The following table gathers 9 films with (100) faces. For each of them, the maximum atomic spin moment and work function were obtained by calculation with optB86b-vdW in VASP. The crystal structures had been relaxed beforehand with another method, PBEsol.

```
crystal,crystal structure,film,max. spin moment of an atom (μB),work function (eV)
MgMnGe(100),P4/nmm,9.6 Å,2.7,4.4
MnCrAl2Ge2(100),–,"8 Å, Cr at the surface",2.4,4.6
MnAlGe(100),P4/nmm,5.8 Å,2.3,4.7
MnAl2FeGe2(100),–,"8 Å, Fe at the surface",2.2,4.7
HfMnAl2Ge2(100),–,"8 Å, Hf at the surface",2.1,3.7
Co4Pd3(100),C2/m,15.6 Å,1.9,4.9
Co3B(100),Pnma,7.6 Å,1.6,4.9
TiVNiGe(100),Pmn2_1,6.3 Å,1.6,4.6
Ti2In4Cd(100),–,"10 Å, Cd at the surface",1.0,4.1
```

For the crystals at hand, the work function does not follow the maximum atomic spin moment in any recognisable way. The 5 crystals that contain manganese have a mean maximum atomic spin moment of 2.3 μB, the others one of 1.5 μB.